Calculations with r2SCANh in VASP provided the band gaps of 6 crystals that contain oxygen, which are presented in the following table. All structures were first relaxed using HSE06, and the present calculations were performed on these relaxed structures. It should be added that the mean atomic mass follows from the formula alone and is not an outcome of the calculations.

| crystal | structure | mean atomic mass (u) | band gap (eV) |
|---|---|---|---|
| HfSiO4 | F-43m | 45.10 | 6.170 |
| LiVO3 | R-3 | 21.18 | 3.885 |
| Sn2Bi2O7 | Fd-3m | 69.76 | 3.811 |
| Si2Bi2O7 | Fd-3m | 53.28 | 3.772 |
| Ge2Bi2O7 | Fd-3m | 61.38 | 3.725 |
| Pb2Bi2O7 | Fd-3m | 85.85 | 2.949 |

The largest band gap in the table belongs to HfSiO4, with 6.170 eV. At the other end of the range lies Pb2Bi2O7, with 2.949 eV. On the whole, a higher mean atomic mass is accompanied by a smaller band gap.

HfSiO4 and LiVO3 go against this tendency. HfSiO4 has the higher mean atomic mass of the two (45.10 u against 21.18 u). Yet its band gap is larger: 6.170 eV against 3.885 eV. In the sequence Si2Bi2O7 3.772 eV, Ge2Bi2O7 3.725 eV, Sn2Bi2O7 3.811 eV, Pb2Bi2O7 2.949 eV, only one element changes, descending one group of the periodic table, and the band gap rises at some steps and falls at others.